## Calculated change in volume per atom and distance to the site's neighbours of point defects in crystals that contain iridium

Calculated values (SevenNet-0, SevenNet) of the change in volume per atom and distance to the site's neighbours for 18 point defects in crystals that contain iridium follow.

```
crystal	crystal structure	defect	change in volume (%)	mean distance to neighbours (Å)
IrRuO4	Cmmm	P-doped, −1.5% biaxial strain in the (100) plane, cell of 24 atoms	2.81	2.1767
PtIrSi2	P2_1/m	Sb-doped, cell of 32 atoms	2.40	2.7494
Ni3IrSi3Ge	Pm	8.33% Sb	2.33	2.6335
PdPt2IrSi4	Pm	In-doped, cell of 32 atoms	1.98	2.8098
IrRu3O8	R-3	F-doped, cell of 24 atoms	1.26	2.1172
TiIr3	Cu3Au type	Zr-doped, cell of 32 atoms	1.14	2.8009
Cr3Ir	Pm-3n	12.5% Au	1.09	2.6761
IrRu	R-3m	Pt-doped, cell of 32 atoms	0.72	2.7715
Ir3WO8	R-3	12.5% N	0.46	1.9349
Al4Co3Ir	P4/mmm	8.33% Mn	0.39	2.5078
LiIr	WC type	Pt-doped, cell of 36 atoms	0.21	2.7034
IrWO4	Cmmm	Mo-doped, cell of 24 atoms	0.18	2.0854
Ti3Ir	Pm-3n	Pt-doped, cell of 32 atoms	0.13	2.8202
PtIrO4	P-42_1m	N-doped, cell of 24 atoms	0.13	1.9400
Ir3W	P6_3/mmc	Re-doped, cell of 24 atoms	-0.10	2.7719
Lu2AgIrBi2	R3m	Ru-doped, cell of 24 atoms	-0.25	2.8471
Ir5Ru3	Amm2	8.33% Cu	-0.34	2.7274
V3Ir	Pm-3n	Co-doped, cell of 32 atoms	-1.03	2.6246
```

The largest change in volume per atom in the table belongs to P-doped IrRuO4 (2.81 %), the smallest to Co-doped V3Ir (−1.03 %). Here change in volume per atom and distance to the site's neighbours vary without a clear connection.